Results for films that contain chlorine: electron affinity, ionisation energy and band gap

Calculated with HSE06@PBE in GPAW 26.7.0, the electron affinity, ionisation energy and band gap of 13 films that contain chlorine are collected in the table below. PBE was used beforehand to relax the crystal structures.

| crystal | crystal structure | film | electron affinity (eV) | ionisation energy (eV) | band gap (eV) |
|---|---|---|---|---|---|
| NaLiCl2O8(010) | Amm2 | 10.2 Å | 1.6 | 9.005 | 7.4 |
| LiCl(10-10) | – | 14 Å, Cl at the surface | 1.5 | 8.532 | 7.1 |
| Li4Cl3F(10-10) | – | 14 Å, F at the surface | 1.1 | 8.067 | 7.0 |
| Li2BrCl(110) | P4/mmm | 16.0 Å | 1.3 | 7.758 | 6.5 |
| NaCl(110) | rock salt | 16.1 Å | 1.7 | 7.311 | 5.6 |
| K3BrCl2(11-20) | P-6m2 | 8.9 Å | 1.5 | 6.811 | 5.3 |
| Li3AgBrCl3(100) | I4mm | 5.2 Å | 2.8 | 7.506 | 4.7 |
| Mg2ClF3(100) | – | 9 Å, Cl at the surface | 3.5 | 8.217 | 4.7 |
| Na5I2Cl3(100) | C2/m | 12.3 Å | 2.7 | 7.323 | 4.6 |
| CsAgCl2(001) | Cmcm | 8.7 Å | 2.4 | 6.645 | 4.2 |
| CsRbPtCl6(110) | F-43m | 7.4 Å | 4.3 | 7.896 | 3.6 |
| AgCl(001) | rock salt | 8.4 Å | 4.1 | 6.716 | 2.6 |
| Ca2NCl(11-20) | P-3m1 | 5.4 Å | 2.0 | 3.289 | 1.3 |

With 4.3 eV, CsRbPtCl6(110) has the largest electron affinity listed, while Li4Cl3F(10-10) has the smallest at 1.1 eV. In most cases, the crystals whose band gap is larger have a smaller electron affinity.

One exception is Mg2ClF3(100): its band gap is larger than that of Ca2NCl(11-20) (4.7 eV against 1.3 eV), yet its electron affinity is larger (3.5 eV against 2.0 eV). Electron affinity averages 1.7 eV among the 5 crystals that contain lithium and 2.8 eV among the others.